For 10 crystals that contain beryllium we computed the minimum direct gaps with LDA in GPAW with local orbitals, and the results are collected in the table. Before these calculations, the structures had already been relaxed with r2SCAN. Unlike the other columns, the mean atomic mass needs no calculation. It follows from the formula.

```
crystal        structure  minimum direct gap (eV)  mean atomic mass (u)
Mg2BeCd2HgSe6         Pm                     0.83                    80
Mg2BeCd2HgTe6         Pm                     0.88                   104
BeSnP2             I-42d                     1.04                    47
Be2TeSe            P-4m2                     3.24                    56
Zn3BeSeS3            R3m                     2.22                    48
BeSnAs2            I-42d                     0.81                    69
MgBeSi2As4           I-4                     1.16                    49
Be2SeS             P-4m2                     3.99                    32
MgBeGe2As4           I-4                     0.61                    60
BeWO4              F-43m                     4.72                    43
```

In the minimum direct gap column the two ends are BeWO4 and MgBeGe2As4: BeWO4 has the largest minimum direct gap with 4.72 eV, and MgBeGe2As4 the smallest minimum direct gap with 0.61 eV. Most crystals with a higher mean atomic mass show a smaller minimum direct gap, but this holds as a tendency rather than a rule. Compare Mg2BeCd2HgTe6 with MgBeGe2As4. Although Mg2BeCd2HgTe6 has a higher mean atomic mass (104 u versus 60 u), its minimum direct gap is larger (0.88 eV versus 0.61 eV). Another exception appears when Be2TeSe is compared with BeSnP2. Although Be2TeSe has the higher mean atomic mass of the two (56 u versus 47 u), its minimum direct gap of 3.24 eV is larger than the value of 1.04 eV found for BeSnP2. For the 4 crystals that contain magnesium, the minimum direct gap averages 0.87 eV, compared with 2.67 eV for all the others.